### Minimum optical phonon frequency, bulk modulus, formation energy and Young's modulus of crystals of space group Cmmm

Each row is one of 7 crystals of space group Cmmm, and the columns give its minimum optical phonon frequency, bulk modulus, formation energy and Young's modulus as calculated with PET-OMAD-S using UPET.

| crystal | min. optical phonon at Γ (cm⁻¹) | bulk modulus (GPa) | formation energy (eV/atom) | Young's modulus (GPa) |
|---|---|---|---|---|
| Ge3SnS4 | -113.3 | 66.22 | -0.310 | 83.10 |
| Ta4Si3Ge | -93.8 | 180.39 | -0.248 | 169.84 |
| TaV3C4 | -67.8 | 285.83 | -0.540 | 432.16 |
| Li7Pb2 | 37.3 | 24.10 | -0.348 | 43.66 |
| Hf2AlGa | 55.0 | 118.93 | -0.419 | 163.88 |
| Al4RuMo | 60.2 | 149.32 | -0.372 | 152.37 |
| ScAlGa2N4 | 141.7 | 218.02 | -0.925 | 342.86 |

- TaV3C4 has the highest bulk modulus, 285.83 GPa, and Li7Pb2 the lowest, 24.10 GPa.
- There is a clear tendency in the table. Crystals whose Young's modulus is higher usually have a bulk modulus that is higher.
- An exception is Hf2AlGa: its Young's modulus is higher than that of Al4RuMo (163.88 GPa against 152.37 GPa), yet its bulk modulus is lower (118.93 GPa against 149.32 GPa).

A negative value in this phonon table marks an imaginary frequency, and an imaginary frequency means the structure is unstable in this form.